Calculations with LDA in GPAW gave the mean nearest-neighbour distance and work function listed here for 8 films with (100) faces.

```json
[
  {"crystal": "Rb2PdTe2(100)", "crystal structure": "Immm", "film": "8.0 Å", "mean nearest-neighbour distance (Å)": 2.8733, "work function (eV)": 3.121},
  {"crystal": "TaW3Si3Ge2(100)", "crystal structure": "–", "film": "12 Å, Ta at the surface", "mean nearest-neighbour distance (Å)": 2.5299, "work function (eV)": 3.847},
  {"crystal": "SrAg2Sn2(100)", "crystal structure": "I4/mmm", "film": "4.6 Å", "mean nearest-neighbour distance (Å)": 2.8068, "work function (eV)": 4.064},
  {"crystal": "SrScSi2(100)", "crystal structure": "–", "film": "9 Å, Sc at the surface", "mean nearest-neighbour distance (Å)": 2.6962, "work function (eV)": 4.098},
  {"crystal": "Al4CuPt(100)", "crystal structure": "I422", "film": "12.1 Å", "mean nearest-neighbour distance (Å)": 2.4887, "work function (eV)": 4.477},
  {"crystal": "Nb2AsP(100)", "crystal structure": "Imm2", "film": "10.0 Å", "mean nearest-neighbour distance (Å)": 2.4687, "work function (eV)": 4.808},
  {"crystal": "Pt2SiGe(100)", "crystal structure": "Pmn2_1", "film": "3.6 Å", "mean nearest-neighbour distance (Å)": 2.4158, "work function (eV)": 5.026},
  {"crystal": "VO2(100)", "crystal structure": "P4_2/mnm", "film": "11.3 Å", "mean nearest-neighbour distance (Å)": 1.8168, "work function (eV)": 6.007}
]
```

Of all entries, VO2(100) has the largest work function (6.007 eV) and Rb2PdTe2(100) the smallest (3.121 eV). The work function and the mean nearest-neighbour distance tend to move in opposite directions: a larger work function usually goes with a smaller mean nearest-neighbour distance. SrAg2Sn2(100) departs from this pattern relative to TaW3Si3Ge2(100). Its work function is larger, 4.064 eV against 3.847 eV, while its mean nearest-neighbour distance is larger, 2.8068 Å against 2.5299 Å.